The volume per atom and density of 20 crystals of space group P-3m1 were computed in VASP at the PBE level and are listed here. Unlike the other columns, the mean atomic mass follows directly from the formula.

| crystal | volume per atom (Å³) | mean atomic mass (u) | density (g/cm³) |
|---|---|---|---|
| Ir3Ru2 | 14.29 | 156 | 18.1 |
| FePt2 | 14.51 | 149 | 17.0 |
| Ta2PbO3 | 14.69 | 103 | 11.6 |
| HfB | 14.12 | 95 | 11.1 |
| HfMoC2 | 11.94 | 75 | 10.4 |
| HoMoN2 | 12.04 | 72 | 10.0 |
| Hf2SiOF2 | 12.88 | 73 | 9.4 |
| Ta3Bi2I3 | 30.18 | 168 | 9.2 |
| Al3Ni2Pd | 12.99 | 51 | 6.5 |
| Sc2InN3 | 12.03 | 41 | 5.7 |
| RbZrO2 | 15.69 | 52 | 5.5 |
| K2PtO2 | 21.39 | 61 | 4.7 |
| Li3ZrN2 | 9.06 | 23 | 4.3 |
| Sc2AlN3 | 10.52 | 26 | 4.2 |
| SrAl3O2 | 13.92 | 33 | 4.0 |
| Al2NF3 | 9.23 | 21 | 3.7 |
| Zn3BH9 | 7.76 | 17 | 3.6 |
| Al2C3 | 8.62 | 18 | 3.5 |
| SiP7 | 16.52 | 31 | 3.1 |
| Li2AlO2 | 10.36 | 15 | 2.3 |

The volume per atom ranges from 7.76 Å³ for Zn3BH9 to 30.18 Å³ for Ta3Bi2I3. In most pairs, the crystal with the larger volume per atom also has the higher mean atomic mass. The tendency fails for SiP7 and HfMoC2. Although SiP7 has the larger volume per atom, 16.52 Å³ against 11.94 Å³, its mean atomic mass of 31 u is lower than the 75 u of HfMoC2. The comparison of K2PtO2 with Ir3Ru2 gives one more exception. Although K2PtO2 has the larger volume per atom (21.39 Å³ against 14.29 Å³), its mean atomic mass is lower than that of Ir3Ru2 (61 u against 156 u). HfB and SrAl3O2 match closely in volume per atom (14.12 Å³, 13.92 Å³) yet not in mean atomic mass (95 u, 33 u).